For 9 crystals of space group Pnma, the band gaps were computed with LDA. The program used was Quantum ESPRESSO. The table summarises the results. The geometry of each crystal was fixed in advance by a relaxation with r2SCAN. We should point out that the mean atomic mass is simply obtained from the formula and was not calculated.

```
crystal,mean atomic mass (u),band gap (eV)
BaCl2,69,4.779
CsCSN,48,4.150
HfO2,70,3.341
Y2O3,45,2.675
AlSiP3,30,0.178
Al2Ru,52,0.000
Ni3B,47,0.000
NiGe,66,0.000
PtSi,112,0.000
```

For the crystals listed, mean atomic mass and band gap appear to be unrelated.

One should keep in mind that LDA usually underestimates band gaps compared with measurement.